## Minimum direct gap and formation energy of crystals of space group Cm

The table covers 10 crystals of space group Cm. Its columns give the minimum direct gap and formation energy, computed with PBE in VASP. Unlike the other values, the mean atomic mass is simply worked out from the formula.

| crystal | minimum direct gap (eV) | mean atomic mass (u) | formation energy (eV/atom) |
|---|---|---|---|
| Si5Ge7 | 0.4 | 54 | 0.02 |
| HfGeSn2N4 | 1.7 | 68 | -0.32 |
| Al12Sb3As8P | 1.3 | 55 | -0.40 |
| Al3GaIn4N8 | 0.7 | 45 | -0.45 |
| MgZn5Te6 | 1.2 | 93 | -0.52 |
| Ca2Mg4Bi3P | 0.5 | 84 | -0.62 |
| VGaSb4O10 | 2.2 | 48 | -1.64 |
| Sc2GaInO6 | 3.2 | 37 | -2.52 |
| Y2VInO7 | 3.0 | 41 | -2.76 |
| Y2HfSiO7 | 4.8 | 45 | -3.38 |

Compare the formation energy with the minimum direct gap. In most cases the crystal whose formation energy is higher has the smaller minimum direct gap. HfGeSn2N4 and Ca2Mg4Bi3P break the pattern. With -0.32 eV/atom against -0.62 eV/atom, HfGeSn2N4 has the higher formation energy. Its minimum direct gap of 1.7 eV is larger than the 0.5 eV of Ca2Mg4Bi3P. The formation energy ranges from -3.38 eV/atom for Y2HfSiO7 to 0.02 eV/atom for Si5Ge7.